We look at 14 films that contain aluminium. Their density of states near the Fermi level, surface energy and band gap were calculated with PBE. The code was VASP.

| crystal | crystal structure | film | DOS within 0.2 eV of the Fermi level (states/eV per atom) | surface energy (J/m²) | band gap (eV) |
|---|---|---|---|---|---|
| MnAlNiPd(110) | P4mm | 6.3 Å | 0.47 | 1.4 | 0.000 |
| TiAl2CoPt2(010) | Amm2 | 7.8 Å | 0.62 | 1.7 | 0.000 |
| AlCu(100) | C2/m | 4.0 Å | 0.47 | 1.3 | 0.000 |
| Al2Cu(100) | C2/m | 13.4 Å | 0.36 | 0.9 | 0.000 |
| AlCo(11-20) | R-3m | 4.1 Å | 1.17 | 1.9 | 0.000 |
| MgAl2(0001) | CdI2 type | 21.5 Å | 0.43 | 0.9 | 0.000 |
| GaAlSb2(010) | Cm | 5.5 Å | 0.26 | 0.2 | 0.000 |
| Al2CuAg(11-20) | R3m | 5.8 Å | 0.39 | 1.0 | 0.000 |
| Al3NiCuIr(110) | P4mm | 8.4 Å | 0.40 | 1.4 | 0.000 |
| Al5W(10-10) | P6_322 | 4.3 Å | 0.70 | 1.9 | 0.000 |
| TiAl6Mo(010) | C2/m | 5.7 Å | 0.65 | 1.8 | 0.000 |
| Al2Ni3Cu3(11-20) | R-3m | 6.1 Å | 0.59 | 1.6 | 0.000 |
| AlGaCo2(110) | P4/mmm | 10.1 Å | 0.65 | 1.8 | 0.000 |
| Ti2Al3Cu(010) | Cm | 7.7 Å | 0.99 | 1.8 | 0.000 |

Sort the crystals by surface energy. The density of states near the Fermi level then mostly rises along the list. So a higher surface energy tends to go with a higher density of states near the Fermi level. The tendency does not hold for Al2CuAg(11-20) and MgAl2(0001). The surface energy is 1.0 J/m² for Al2CuAg(11-20) and 0.9 J/m² for MgAl2(0001). The density of states near the Fermi level is 0.39 states/eV per atom for Al2CuAg(11-20) and 0.43 states/eV per atom for MgAl2(0001), so lower for Al2CuAg(11-20). Split the table in two. The 3 crystals that contain cobalt have a mean surface energy of 1.8 J/m². The rest have a mean of 1.3 J/m².